Calculated formation energy, lattice parameter a and band gap of crystals of space group Fm-3m that contain oxygen

This table contains calculated formation energy, lattice parameter a and band gap for 9 crystals of space group Fm-3m that contain oxygen. Method: revTPSS. Program: VASP. The mean atomic mass follows directly from the formula of each crystal and is not a result of the calculations.

| crystal | formation energy (eV/atom) | mean atomic mass (u) | a (Å) | band gap (eV) |
|---|---|---|---|---|
| Li2NbBiO6 | -1.5712 | 41 | 8.125 | 0.943 |
| Na2TaNbO6 | -2.5255 | 42 | 7.933 | 1.977 |
| Na2NbBiO6 | -1.6694 | 44 | 8.161 | 0.805 |
| K2NbBiO6 | -1.7499 | 48 | 8.250 | 0.477 |
| Ba2ZrTiO6 | -3.2332 | 51 | 8.226 | 2.381 |
| NbAlPb2O6 | -2.1570 | 63 | 7.858 | 2.414 |
| Cs2TaNbO6 | -2.3265 | 64 | 8.249 | 1.609 |
| Ba2ZrPbO6 | -2.5625 | 67 | 8.525 | 2.281 |
| BaBiO3 | -1.8913 | 79 | 8.771 | 0.000 |

A larger lattice parameter a mostly goes with a higher mean atomic mass in this set. Against the trend, Na2NbBiO6, although its lattice parameter a (8.161 Å) is larger than that of NbAlPb2O6 (7.858 Å), has a mean atomic mass of 44 u, which is lower than the 63 u of NbAlPb2O6. In Li2NbBiO6 8.125 Å, Na2NbBiO6 8.161 Å, K2NbBiO6 8.250 Å, only one element changes, and the lattice parameter a increases with each step down its group.